### Computed minimum direct gaps for crystals that contain tin

Below are 7 crystals that contain tin. The columns give their minimum direct gaps. These values come from HSEsol calculations in VASP. Before these calculations, the structures had been relaxed with r2SCAN+D3(BJ). The mean atomic mass is not a calculated result. It follows from the formula.

| crystal | mean atomic mass (u) | minimum direct gap (eV) |
|---|---|---|
| MgCdSnO3 (P4mm) | 51 | 1.677 |
| GeSnBi4Se8 (Cm) | 119 | 0.218 |
| ZnSnN2 (Pna2_1) | 53 | 1.353 |
| Mg2CdSn5O8 (Pm) | 55 | 1.645 |
| SnO (Pmn2_1) | 67 | 2.701 |
| Hf2Sn2Se3S5 (Pm) | 83 | 1.274 |
| Zr2Sn2Se3S5 (Pm) | 68 | 1.166 |

Crystals with a higher mean atomic mass mostly have a smaller minimum direct gap. This is a tendency, not a strict rule. An exception: SnO has a mean atomic mass of 67 u, above the 53 u of ZnSnN2. Its minimum direct gap, 2.701 eV, is larger than the 1.353 eV of ZnSnN2.

Among the crystals here, 3 contain oxygen. For these, the minimum direct gap averages 2.008 eV. For all others it averages 1.003 eV. The mean atomic mass hardly differs between SnO and Zr2Sn2Se3S5. It is 67 u and 68 u. The minimum direct gap is clearly different, at 2.701 eV and 1.166 eV. The minimum direct gap ranges from 0.218 eV to 2.701 eV. The low end is GeSnBi4Se8. The high end is SnO.